## Table of electron affinity, ionisation energy and band gap for films that contain tellurium

The table lists the electron affinity, ionisation energy and band gap of 9 films that contain tellurium, calculated with LDA in Quantum ESPRESSO 7.5. All structures used here had previously been relaxed with PBE.

```
crystal            crystal structure                     film  electron affinity (eV)  ionisation energy (eV)  band gap (eV)
PdTe2(001)                      Pa-3                    6.6 Å                   4.964                   5.143          0.179
CdPbTe2(10-10)                  R-3m                    7.8 Å                   4.431                   5.137          0.706
Cd3TeSe2(110)                      –  13 Å, Te at the surface                   4.758                   5.473          0.715
PbTe(001)                  rock salt                   16.4 Å                   4.131                   4.931          0.799
Sc2GeTe4(100)                  I-4m2                    5.9 Å                   4.463                   5.279          0.816
ZnTe(10-10)                        –  11 Å, Te at the surface                   4.026                   5.439          1.414
Zn4CdTe2S3(11-20)                R3m                    8.3 Å                   4.226                   5.764          1.538
ZnBeTeS(11-20)                   R3m                    7.8 Å                   3.691                   5.551          1.860
ZnCd2Te2S(010)                    Cm                    4.4 Å                   3.820                   5.827          2.007
```

The band gap and the electron affinity tend to move in opposite directions across the table. Cd3TeSe2(110) and CdPbTe2(10-10) run against this trend. The electron affinity of Cd3TeSe2(110) is larger (4.758 eV versus 4.431 eV), while its band gap is larger (0.715 eV versus 0.706 eV). Among the 4 crystals that contain zinc, the band gap averages 1.705 eV. Among the remaining crystals it averages 0.643 eV. Of the crystals listed, ZnCd2Te2S(010) has the largest band gap (2.007 eV) and PdTe2(001) the smallest (0.179 eV).